## Calculated elastic constant C12, minimum optical phonon frequency and lattice thermal conductivity at 300 K for crystals of space group Fm-3m

This section reports calculated elastic constant C12, minimum optical phonon frequency and lattice thermal conductivity at 300 K for 9 crystals of space group Fm-3m. All values come from PET-OMAD-S calculations carried out in UPET.

| crystal | C12 (GPa) | min. optical phonon at Γ (cm⁻¹) | lattice thermal conductivity at 300 K (W/(m K)) |
|---|---|---|---|
| Ba2TiSnO6 | 97 | 118.50 | 6.5 |
| Ba2HfTiO6 | 96 | 116.84 | 6.5 |
| Ba2ZrTiO6 | 92 | 113.77 | 5.9 |
| Ba2ZnWO6 | 111 | 104.37 | 3.8 |
| Ba2ZnTeO6 | 98 | 77.69 | 3.0 |
| Sr6TiO8 | 52 | 71.64 | 3.9 |
| Sr6SnO8 | 50 | 70.61 | 4.6 |
| Sr6HfO8 | 51 | 69.38 | 4.4 |
| Sr6ZrO8 | 52 | 68.77 | 4.4 |

The elastic constant C12 and the minimum optical phonon frequency broadly rise together: entries whose elastic constant C12 is higher mostly have a minimum optical phonon frequency that is higher too. An exception is Ba2ZnWO6 compared with Ba2TiSnO6: although the elastic constant C12 of Ba2ZnWO6 is higher (111 GPa against 97 GPa), its minimum optical phonon frequency is lower (104.37 cm⁻¹ against 118.50 cm⁻¹). The 4 crystals that contain strontium have a mean minimum optical phonon frequency of 70.10 cm⁻¹, against 106.23 cm⁻¹ for the rest. At 118.50 cm⁻¹, the minimum optical phonon frequency of Ba2TiSnO6 exceeds that of every other entry, and at 68.77 cm⁻¹, the minimum optical phonon frequency of Sr6ZrO8 is below all the rest. Moving down the group within the series Sr6TiO8 71.64 cm⁻¹, Sr6ZrO8 68.77 cm⁻¹, Sr6HfO8 69.38 cm⁻¹, the minimum optical phonon frequency goes up at some steps and down at others.